Computed Fermi velocity and density of states near the Fermi level of crystals that contain oxygen

Below are calculated Fermi velocity and density of states near the Fermi level for 9 crystals that contain oxygen. The calculations used r2SCAN and ran in GPAW 26.7.0. One column needs no calculation. The mean atomic mass comes straight from the formula.

| crystal | mean Fermi velocity (×10⁵ m/s) | DOS within 0.2 eV of the Fermi level (states/eV per atom) | mean atomic mass (u) |
|---|---|---|---|
| CoO (rock salt) | 0.90 | 1.791 | 37.5 |
| CuO (zinc blende) | 2.89 | 1.127 | 39.8 |
| NaTiO2 (R-3m) | 2.98 | 0.525 | 25.7 |
| AuO2 (fluorite) | 3.39 | 0.791 | 76.3 |
| SbO2 (fluorite) | 3.88 | 0.465 | 51.3 |
| NbVCO (R3m) | 4.67 | 0.429 | 43.0 |
| CaMnO2 (P4/mmm) | 5.15 | 0.187 | 31.8 |
| In2TeO (R-3m) | 5.28 | 0.286 | 93.3 |
| NaInO (P4/mmm) | 6.63 | 0.197 | 51.3 |

Crystals with a higher Fermi velocity mostly have a lower density of states near the Fermi level. The rule is not strict, though. The tendency does not hold for AuO2 and NaTiO2. With 3.39 ×10⁵ m/s against 2.98 ×10⁵ m/s, AuO2 has the higher Fermi velocity, but with 0.791 states/eV per atom against 0.525 states/eV per atom, its density of states near the Fermi level is higher. At the top for Fermi velocity stands NaInO, with 6.63 ×10⁵ m/s. At the bottom stands CoO, with 0.90 ×10⁵ m/s.